**Calculated volume per atom, formation energy and density for crystals that contain molybdenum**

We now look at 10 crystals that contain molybdenum. Their volume per atom, formation energy and density, as given below, come from PET-MAD-S 1.6 calculations carried out in UPET 0.3.1. The mean atomic mass is not a calculated result. It follows directly from the chemical formula.

| crystal | structure | volume per atom (Å³) | formation energy (eV/atom) | mean atomic mass (u) | density (g/cm³) |
|---|---|---|---|---|---|
| Ru3Mo5 | C2/m | 14.872 | 0.12 | 97.87 | 10.9 |
| Nb2WMo3 | P3m1 | 16.493 | -0.04 | 109.58 | 11.0 |
| Ta3Mo | P2/m | 17.459 | -0.07 | 159.70 | 15.2 |
| TiMo3 | P4/mmm | 15.817 | -0.12 | 83.93 | 8.8 |
| WMoSi2Ge2 | Amm2 | 14.144 | -0.15 | 80.20 | 9.4 |
| MoSi | P2_13 | 14.169 | -0.37 | 62.02 | 7.3 |
| WMoB4 | P-6m2 | 9.141 | -0.41 | 53.84 | 9.8 |
| TaNbMo2As4 | Pm | 17.129 | -0.46 | 95.68 | 9.3 |
| WMo3N4 | P6_3mc | 10.054 | -0.49 | 65.96 | 10.9 |
| HfTaNb2MoC5 | Imm2 | 11.236 | -0.64 | 70.13 | 10.4 |

Among these crystals, Ta3Mo has the largest volume per atom, at 17.459 Å³, and WMoB4 the smallest volume per atom, at 9.141 Å³. There is a general tendency for the volume per atom to be larger in crystals whose mean atomic mass is higher. Not every pair follows this. Although HfTaNb2MoC5 has a higher mean atomic mass than MoSi (70.13 u against 62.02 u), its volume per atom is smaller (11.236 Å³ against 14.169 Å³).